The table below lists density, bulk modulus and maximum zone-centre phonon frequency without LO shift for 11 crystals of space group Amm2, calculated with EAM in LAMMPS 22 Jul 2025.

| crystal | density (g/cm³) | bulk modulus (GPa) | max. phonon at Γ, no LO shift (cm⁻¹) |
|---|---|---|---|
| Fe6CoPt | 10.6 | 210.1 | 326 |
| FeCo9 | 8.7 | 182.2 | 317 |
| Fe6CoPd | 8.7 | 181.3 | 313 |
| Fe3Ni5Pt4 | 14.4 | 190.3 | 272 |
| Fe4CoNi2Pd | 8.8 | 139.8 | 269 |
| Ta2WMo3 | 14.1 | 250.8 | 245 |
| Fe3Ni5Pt8 | 16.5 | 212.8 | 242 |
| Fe2CoPd3 | 10.2 | 167.2 | 238 |
| Cu3AgPt2 | 14.4 | 157.9 | 232 |
| Ta3WMo2 | 15.2 | 234.8 | 228 |
| AgAu2Pt3 | 19.0 | 206.8 | 175 |

In most pairs of crystals, the one with the higher maximum zone-centre phonon frequency without LO shift has the lower density. Fe3Ni5Pt4 and Fe2CoPd3 run against this tendency. Fe3Ni5Pt4 has the higher maximum zone-centre phonon frequency without LO shift, 272 cm⁻¹ against 238 cm⁻¹, yet its density is higher: 14.4 g/cm³ against 10.2 g/cm³. Fe6CoPt and Fe6CoPd also break the tendency. Fe6CoPt has the higher maximum zone-centre phonon frequency without LO shift of the two, 326 cm⁻¹ against 313 cm⁻¹, but its density of 10.6 g/cm³ is higher than the 8.7 g/cm³ of Fe6CoPd. Fe3Ni5Pt8 (maximum zone-centre phonon frequency without LO shift 242 cm⁻¹, density 16.5 g/cm³) and Fe2CoPd3 (maximum zone-centre phonon frequency without LO shift 238 cm⁻¹, density 10.2 g/cm³) match closely in maximum zone-centre phonon frequency without LO shift but not in density.